**Computed effective hole mass and density of crystals of space group C2/m that contain nitrogen**

Let's start with the table. It holds the effective hole mass and density of 14 crystals of space group C2/m that contain nitrogen, all computed with PBE in VASP.

<table>
<tr><th>crystal</th><th>hole mass (mₑ)</th><th>density (g/cm³)</th></tr>
<tr><td>Sc4Al3N7</td><td>0.4</td><td>4.14</td></tr>
<tr><td>YSc2Al3N6</td><td>0.3</td><td>4.32</td></tr>
<tr><td>YSc4Al2N7</td><td>0.4</td><td>4.44</td></tr>
<tr><td>YSc2Al2N5</td><td>0.4</td><td>4.55</td></tr>
<tr><td>YSc6GaN8</td><td>0.4</td><td>4.76</td></tr>
<tr><td>YSc9Ga2N12</td><td>0.3</td><td>4.78</td></tr>
<tr><td>Y2ScAl3N6</td><td>0.5</td><td>4.84</td></tr>
<tr><td>Al5InN6</td><td>1.1</td><td>4.98</td></tr>
<tr><td>Sc4InN5</td><td>0.5</td><td>5.12</td></tr>
<tr><td>Y6AlGaN8</td><td>0.5</td><td>5.78</td></tr>
<tr><td>Y2ScInN4</td><td>0.6</td><td>6.05</td></tr>
<tr><td>Y9ScIn2N12</td><td>0.6</td><td>6.06</td></tr>
<tr><td>Y5InN6</td><td>0.5</td><td>6.14</td></tr>
<tr><td>Y2InN3</td><td>0.9</td><td>6.52</td></tr>
</table>

If you scan the density column, the top value belongs to Y2InN3 with 6.52 g/cm³ and the bottom value to Sc4Al3N7 with 4.14 g/cm³. In general, a higher density comes with a larger effective hole mass in this table, with some exceptions. Y5InN6 and Al5InN6 go against the trend. Y5InN6 has the higher density of the two (6.14 g/cm³ versus 4.98 g/cm³), but its effective hole mass of 0.5 mₑ is smaller than the 1.1 mₑ we get for Al5InN6. A quick split helps here: the 6 crystals that contain indium come to 5.81 g/cm³ in mean density, the others to 4.70 g/cm³. Calculations like these do not tell us whether all of these crystals can be made, and some exist only on paper.